**Calculated band gaps of crystals of space group P6_3/mmc**

The table lists the band gaps of 8 crystals of space group P6_3/mmc, calculated with PBEsol in Elk. Before these calculations, the structures had been relaxed with PBE. Of the listed quantities, the mean atomic mass is the one that does not depend on the calculations, since the formula determines it.

```
crystal  band gap (eV)  mean atomic mass (u)
C                 3.12                    12
Pt                0.00                   195
InNi2             0.00                    77
NaBeAs            1.26                    36
Mg3Ir             0.00                    66
Li3Bi             0.39                    57
Li3Sb             0.45                    36
Li3As             0.59                    24
```

On the whole, the band gap and the mean atomic mass move in opposite directions: where the band gap is larger, the mean atomic mass is mostly lower. An exception can be seen in NaBeAs and Li3As. With a band gap of 1.26 eV against 0.59 eV, NaBeAs has the larger band gap, and still its mean atomic mass is higher: 36 u against 24 u for Li3As.